**Density of states near the Fermi level, distance to the site's neighbours and change in volume per atom for a set of point defects in crystals that contain titanium**

The table below gives density of states near the Fermi level, distance to the site's neighbours and change in volume per atom for 15 point defects in crystals that contain titanium, calculated with PBEsol using VASP.

```
crystal,crystal structure,defect,DOS within 0.4 eV of the Fermi level (states/eV per atom),mean distance to neighbours (Å),change in volume (%)
Ti3Ir,Pm-3n,8.33% Hf,1.26,2.922,1.965
YTiSi,P4/nmm,12.5% Al,1.13,2.896,1.081
Ti2ZnPd,P4/mmm,"Pt-doped, −1% biaxial strain in the (001) plane, cell of 32 atoms",1.06,2.883,0.029
Na2Ti2Sb2O,I4/mmm,"Mg-doped, cell of 35 atoms",0.50,2.864,-0.562
TiNbCo4,F-43m,"Sc-doped, cell of 24 atoms",1.41,2.799,0.564
TiMo2,Fmmm,8.33% Zr,0.96,2.769,0.908
TiRh2W,P4/mmm,12.5% Mo,0.86,2.739,-0.189
TiNi2PdSi4,Pm,6.25% Al,0.57,2.716,0.653
ZrTiPd2Si4,Pm,12.5% Ge,0.45,2.690,1.476
TiSi,Cmmm,"Ni-doped, cell of 32 atoms",0.62,2.680,-1.004
Ti4WC5,R-3m,20% S,0.46,2.507,9.242
HfTiN,Cmmm,12.5% Pb,0.52,2.498,1.859
Ti2CuS4,spinel,"In-doped, cell of 28 atoms",0.56,2.415,3.316
Ti4C3,C2/m,"6.25% Pb, +3% biaxial strain in the (10-10) plane",0.53,2.295,2.443
TiMoN2,P-3m1,"B-doped, cell of 36 atoms",0.43,2.180,1.119
```

Of the crystals listed, Ti3Ir with 8.33% Hf has the largest distance to the site's neighbours (2.922 Å) and B-doped TiMoN2 the smallest (2.180 Å). Across the table, a higher density of states near the Fermi level tends to go with a larger distance to the site's neighbours. Compare Ni-doped TiSi with Mg-doped Na2Ti2Sb2O. Although Ni-doped TiSi has the higher density of states near the Fermi level (0.62 states/eV per atom, against 0.50 states/eV per atom), its distance to the site's neighbours of 2.680 Å is smaller than the 2.864 Å of Mg-doped Na2Ti2Sb2O.